The table lists the band gap, Young's modulus and density of 10 crystals that contain cadmium. The values were calculated with PBEsol in VASP 6.6.1.

```
crystal	band gap (eV)	Young's modulus (GPa)	density (g/cm³)
CdPb (P4/mmm)	0.00	26.2	10.225
ZnCd3Te2Se2 (Cmm2)	0.48	44.4	5.736
LiLaCdP2 (Pmmm)	0.00	99.4	5.553
MgZn2CdO4 (I-42m)	0.80	92.1	5.368
SrCd2P2 (P-3m1)	0.78	93.5	5.364
LiInCd2Se4 (I-42m)	1.11	37.9	5.081
MgCdGe2As4 (I-4)	0.25	69.9	4.864
Cd2AsP3 (C2)	0.60	66.4	4.853
MgCdF4 (Cmmm)	4.06	83.7	4.492
CaCd2C3N6 (C2/m)	2.63	61.0	3.959
```

The density does not follow the Young's modulus in any clear way here. The 3 crystals that contain phosphorus have a mean Young's modulus of 86.4 GPa. The others have a mean of 59.3 GPa. Of the crystals in the table, LiLaCdP2 has the highest Young's modulus, at 99.4 GPa. CdPb has the lowest, at 26.2 GPa.